## Table of ionisation energy, minimum direct gap and electron affinity for films that contain silicon

This entry collects ionisation energy, minimum direct gap and electron affinity for 12 films that contain silicon. The values come from PBE calculations carried out in Quantum ESPRESSO 7.5.

```
crystal        crystal structure                    film  ionisation energy (eV)  minimum direct gap (eV)  electron affinity (eV)
Si2GeC(11-20)               P3m1                   7.1 Å                    4.73                    0.406                     4.4
Si3C(11-20)                 P3m1                   6.8 Å                    4.70                    0.579                     4.5
SiCO4(110)                C222_1                  13.5 Å                    8.63                    3.159                     5.5
HfSiSe(100)               P4/nmm                   7.1 Å                    4.89                    0.298                     4.7
Lu2Si2O7(110)               C2/m                  15.9 Å                    6.64                    4.252                     2.4
LiSiNO(100)               Pca2_1                  13.1 Å                    5.97                    3.724                     2.4
K2SiF6(110)                    –  12 Å, F at the surface                    8.29                    6.703                     1.6
SiGe(11-20)             wurtzite        11.9 Å, H-capped                    4.53                    1.418                     3.4
SiGeO4(100)                   C2                   4.2 Å                    8.16                    4.311                     4.0
SiGe3(10-10)              P6_3mc         7.0 Å, H-capped                    4.60                    1.100                     3.6
SiPbC2(11-20)             P6_3mc                   3.4 Å                    4.74                    0.660                     4.2
Si3Sn(11-20)                 R3m         4.1 Å, H-capped                    5.10                    2.023                     3.1
```

In terms of electron affinity, SiCO4(110) comes top with 5.5 eV and K2SiF6(110) bottom with 1.6 eV. Where the electron affinity is larger, the minimum direct gap is usually smaller, although the relation is not strict. The tendency does not hold for SiCO4(110) and SiPbC2(11-20). Although SiCO4(110) has a larger electron affinity (5.5 eV, against 4.2 eV for SiPbC2(11-20)), its minimum direct gap of 3.159 eV is larger than the 0.660 eV of SiPbC2(11-20). Splitting the table, the 4 crystals that contain carbon give a mean electron affinity of 4.7 eV, while the others give 3.1 eV.